A table of 8 crystals that contain mercury is given below, with the density and mean nearest-neighbour distance of each. These quantities were computed with PBEsol, and Quantum ESPRESSO 7.5 was used for the calculations.

| crystal | structure | density (g/cm³) | mean nearest-neighbour distance (Å) |
|---|---|---|---|
| HgPd | P4/mmm | 15.0 | 2.835 |
| Cd3HgS4 | Pm-3m | 6.9 | 2.710 |
| HgSe | wurtzite | 8.0 | 2.656 |
| CdHg2Se3 | P3m1 | 7.2 | 2.649 |
| HgPbS2 | P-4m2 | 6.6 | 2.628 |
| CdHg3Se2S2 | P3m1 | 7.2 | 2.569 |
| ZnHgSeS | R3m | 6.6 | 2.432 |
| Ba2Ga2HgO6 | R-3m | 6.3 | 1.996 |

In general, the mean nearest-neighbour distance tends to be larger where the density is higher. This is a tendency, not a strict rule. The trend does not hold everywhere. Compared with Cd3HgS4, CdHg2Se3 has a higher density (7.2 g/cm³ against 6.9 g/cm³), but its mean nearest-neighbour distance is smaller (2.649 Å against 2.710 Å). For HgPd, the mean nearest-neighbour distance is largest in the table, at 2.835 Å. For Ba2Ga2HgO6, it is smallest, at 1.996 Å.